# Formation energy and volume per atom of crystals that contain tin

The table below collects the formation energy and volume per atom for 11 crystals that contain tin, computed with LDA in VASP. One column doesn't come from the calculations at all. The mean atomic mass follows directly from each formula.

```
crystal         structure  formation energy (eV/atom)  volume per atom (Å³)  mean atomic mass (u)
BaSrHfSnO6         P4/mmm                      -3.214                13.525                  61.8
LiLaSn2O6            Pmm2                      -2.475                12.953                  47.9
Ba3Sr3SnPbO2        P-4m2                      -1.619                28.516                 103.3
Fe2SnPbO6          P4/mmm                      -1.451                10.442                  53.4
Ru2SnPbO6              R3                      -1.341                11.014                  62.4
Sn2Pb2Te2SeS       P4/mmm                      -0.343                28.758                 127.3
Zr2Al3Sn3           P-4m2                      -0.262                19.628                  77.4
InNiSn                 Cm                      -0.247                18.712                  97.4
SiSn          zinc blende                       0.154                26.746                  73.4
Si2Ge2SnC            Imm2                       0.179                18.599                  55.4
GeSn2C                R3m                       0.670                21.305                  80.5
```

As a rough rule in this table, a higher mean atomic mass goes along with a larger volume per atom, with some exceptions. Not every pair fits. With 97.4 u, InNiSn has a higher mean atomic mass than SiSn (73.4 u), and still its volume per atom of 18.712 Å³ is smaller than that of SiSn, 26.746 Å³. Split the table into the 5 crystals that contain oxygen and the others, and the mean volume per atom is 15.290 Å³ for the first group and 22.291 Å³ for the second.

Keep in mind that volumes from LDA are usually a bit smaller than measured ones, which makes the densities slightly too high.